### Table of band gap and effective electron mass for crystals of space group P4/mmm

What follows is a table of band gap and effective electron mass for 9 crystals of space group P4/mmm, computed with PBEsol in SIESTA 5.4.2. The crystal structures themselves had been relaxed beforehand with a different method, PBE. Unlike the other columns, the mean atomic mass is simply worked out from the formula and is not a computed result.

```
crystal     mean atomic mass (u)  band gap (eV)  electron mass (mₑ)
SrCaZr2O6                   40.6           3.16                0.49
La2ScInO6                   53.4           2.51                0.80
LuYSc2O6                    45.0           2.47                0.53
ScTaSn2O6                   55.9           1.53                0.24
BaCaSn2O6                   51.1           0.52                0.14
TaInSn2O6                   62.9           1.64                0.25
LuY2ClO4                    56.5           1.22                0.51
La3ScAl2O9                  44.0           2.89                0.57
Ba2TaAlO6                   57.9           0.81                0.42
```

There is a tendency for a larger band gap to go with a larger effective electron mass. It is a tendency, not a strict rule. The tendency does not hold for SrCaZr2O6 and La2ScInO6. Although SrCaZr2O6 has a larger band gap (3.16 eV against 2.51 eV), its effective electron mass (0.49 mₑ) is smaller than that of La2ScInO6 (0.80 mₑ). The effective electron mass is largest for La2ScInO6 (0.80 mₑ) and smallest for BaCaSn2O6 (0.14 mₑ).